For 12 films that contain oxygen, the work function, maximum atomic spin moment, surface energy and mean nearest-neighbour distance given here were computed with PBE, using VASP.

```
crystal        crystal structure    film  work function (eV)  max. spin moment of an atom (μB)  surface energy (J/m²)  mean nearest-neighbour distance (Å)
IrSnO4(100)                 Cmmm  13.3 Å                6.42                               0.4                  1.383                                2.000
PtRuO4(100)                 Cmmm  12.9 Å                6.32                               0.7                  1.104                                1.965
MoSO(110)           half-Heusler   7.8 Å                4.99                               0.9                 -0.621                                2.070
MgNiO2(10-10)               R-3m   5.2 Å                4.74                               1.3                  1.575                                1.957
VO2(100)                  rutile   6.9 Å                5.77                               1.5                  0.539                                1.842
NbVO4(100)               P-42_1m   4.7 Å                5.19                               1.7                  0.850                                1.867
TaVO4(010)                  Cmmm   6.7 Å                4.63                               1.8                  0.393                                1.945
Sr2CrO4(001)              I4/mmm   6.4 Å                2.67                               1.8                  0.577                                2.137
V2O3(0001)                  R-3c   4.8 Å                3.23                               1.9                  1.416                                1.835
CrMoO4(100)                 Cmmm   6.5 Å                5.74                               2.4                  0.830                                1.871
CrAgO2(10-10)               R-3m   4.4 Å                4.42                               3.4                  1.732                                1.937
MnO(001)               rock salt   8.9 Å                3.15                               4.4                  0.508                                2.223
```

Crystals with a larger work function tend to have a smaller maximum atomic spin moment, though the trend is not strict. Among the crystals that break the pattern are CrMoO4(100) and MgNiO2(10-10), where a larger work function for CrMoO4(100) (5.74 eV against 4.74 eV) goes with a larger maximum atomic spin moment (2.4 μB against 1.3 μB). At 6.42 eV, the work function of IrSnO4(100) is the largest listed, whereas that of Sr2CrO4(001), at 2.67 eV, is the smallest.